This table covers 9 point defects in crystals that contain copper. For each of them it gives the maximum gap near the Fermi level, distance to the site's neighbours and change in volume per atom. The values come from HSE06 calculations run in the unnamed code.

| crystal | crystal structure | defect | max. gap near the Fermi level (eV) | mean distance to neighbours (Å) | change in volume (%) |
|---|---|---|---|---|---|
| CuBS2 | I-42d | Ag-doped, cell of 40 atoms | 2.78 | 2.44 | 1.435 |
| SrCu2SiS4 | I-42m | Ge-doped, cell of 32 atoms | 2.35 | 2.21 | 0.884 |
| Cu2ZnSnS4 | I-4 | 20% Si | 1.62 | 2.16 | -1.867 |
| ZnCu2GeS4 | Pmn2_1 | In-doped, cell of 32 atoms | 1.73 | 2.45 | 1.671 |
| GaCuTe2 | I-42d | Al-doped, cell of 40 atoms | 1.45 | 2.63 | 0.031 |
| BaCu2O2 | I4_1/amd | S-doped, cell of 30 atoms | 2.67 | 2.11 | 3.897 |
| CdCu2GeS4 | Pmn2_1 | Ag-doped, cell of 32 atoms | 1.76 | 2.54 | -0.613 |
| AlCuSe2 | I-42d | 10% Ag | 2.25 | 2.62 | 1.240 |
| BaCuN | C2/c | P-doped, cell of 36 atoms | 0.71 | 2.15 | 3.421 |

The changes in volume per atom and the maximum gaps near the Fermi level of these crystals appear unrelated. Sorted by maximum gap near the Fermi level, the table starts with P-doped BaCuN at 0.71 eV. It ends with Ag-doped CuBS2 at 2.78 eV.